# Point defects in crystals that contain titanium compared by distance to the site's neighbours and change in volume per atom

The table lists distance to the site's neighbours and change in volume per atom for 12 point defects in crystals that contain titanium, all computed with MACE-MPA-0 in MACE 0.3.16.

```
crystal      crystal structure                      defect  mean distance to neighbours (Å)  change in volume (%)
TiInF4                   P-43m  Hg-doped, cell of 24 atoms                           3.6749                 19.22
Ti2AlCu                   Cmmm                      25% Zr                           2.8334                  5.10
Ti3Co3Si2Ge              P-62m  Al-doped, cell of 27 atoms                           2.5561                  0.86
Ti3CN2                   P-3m1  Cl-doped, cell of 24 atoms                           2.3679                  4.86
Ti2CN                   P4/mmm   P-doped, cell of 32 atoms                           2.2956                  3.01
ZrTiCN                     R3m  Sn-doped, cell of 28 atoms                           2.2945                  0.20
HfTi7N8                   C2/m                     6.25% O                           2.2462                  0.43
ZrTi2N3                  P-3m1  Hf-doped, cell of 24 atoms                           2.2289                 −0.32
HfTiC2                  P4/mmm   V-doped, cell of 32 atoms                           2.2184                 −0.74
MgTiIn2N4                P-6m2  Ge-doped, cell of 32 atoms                           1.9123                 −2.05
Sr2TiRuO6               P4/mmm   N-doped, cell of 40 atoms                           1.8185                  0.10
TiSnO4                   F-43m  Al-doped, cell of 24 atoms                           1.7553                 −1.04
```

The distance to the site's neighbours and the change in volume per atom tend to move together: larger distance to the site's neighbours, larger change in volume per atom. Compare V-doped HfTiC2 and N-doped Sr2TiRuO6: the distance to the site's neighbours of V-doped HfTiC2 is larger (2.2184 Å against 1.8185 Å), while its change in volume per atom is smaller (−0.74 % against 0.10 %).